This data set lists the band gap and mean nearest-neighbour distance of 14 films that contain iodine, all calculated with PBEsol in VASP.

```
crystal        crystal structure                     film  band gap (eV)  mean nearest-neighbour distance (Å)
CaI2(001)                   Pnnm                    4.5 Å            4.1                                 3.00
CsRb2I3(110)                   –  10 Å, Rb at the surface            3.0                                 3.78
Rb2Tl3I5(110)                  –  15 Å, Rb at the surface            1.8                                 3.58
SrZrPI(11-20)                R3m                    4.0 Å            0.0                                 2.71
CsTl2I3(110)                   –  10 Å, Tl at the surface            1.8                                 3.63
YTi2S4I(101)              P4/mmm                   12.4 Å            0.0                                 2.40
CsPbI3(010)                 Pnma                    7.1 Å            2.5                                 3.21
Cs2ZrI6(111)               Fm-3m                   13.3 Å            1.8                                 3.10
Ag3IBr2(110)              I4/mmm                    8.7 Å            0.9                                 2.81
MgScSe2I(100)              I-4m2                    8.5 Å            0.8                                 2.63
FeBiI(100)                Pmn2_1                    7.5 Å            0.0                                 2.51
InTlI2(010)                    –  12 Å, Tl at the surface            1.3                                 3.23
Y3Si2I(11-20)              P-3m1                    4.1 Å            0.4                                 2.74
Cs2SnI6(111)               Fm-3m                    6.7 Å            0.6                                 3.09
```

- The mean nearest-neighbour distance and the band gap tend to go together in this table: a larger mean nearest-neighbour distance usually comes with a larger band gap.
- Compare Rb2Tl3I5(110) with CaI2(001). Although Rb2Tl3I5(110) has the larger mean nearest-neighbour distance (3.58 Å, against 3.00 Å for CaI2(001)), its band gap of 1.8 eV is smaller than the 4.1 eV of CaI2(001).
- The largest mean nearest-neighbour distance in the table belongs to CsRb2I3(110), at 3.78 Å. The smallest belongs to YTi2S4I(101), at 2.40 Å.